## Calculated mean nearest-neighbour distance and surface energy of films that contain cobalt

The table lists the mean nearest-neighbour distance and surface energy of 6 films that contain cobalt. All values were calculated with MACE-MPA-0 in MACE.

| crystal | crystal structure | film | mean nearest-neighbour distance (Å) | surface energy (J/m²) |
|---|---|---|---|---|
| Li2MnCoAs2(001) | P-4m2 | 12.4 Å | 2.520 | 0.32 |
| TiAl4Co(010) | Amm2 | 3.9 Å | 2.460 | 1.39 |
| TiCoCu2(110) | P4mm | 4.3 Å | 2.363 | 1.52 |
| MnCoB4(110) | Pmm2 | 4.7 Å | 1.752 | 1.53 |
| HfCo2Si2(100) | I4/mmm | 5.6 Å | 2.338 | 2.42 |
| VCoSi(100) | Pnma | 8.9 Å | 2.321 | 2.95 |

The mean nearest-neighbour distance and the surface energy tend to move in opposite directions. Where the mean nearest-neighbour distance is larger, the surface energy is mostly lower. The tendency fails for HfCo2Si2(100) and MnCoB4(110). Of the two, HfCo2Si2(100) has the larger mean nearest-neighbour distance, with 2.338 Å against 1.752 Å. But the surface energy of HfCo2Si2(100) is higher: 2.42 J/m² against 1.53 J/m².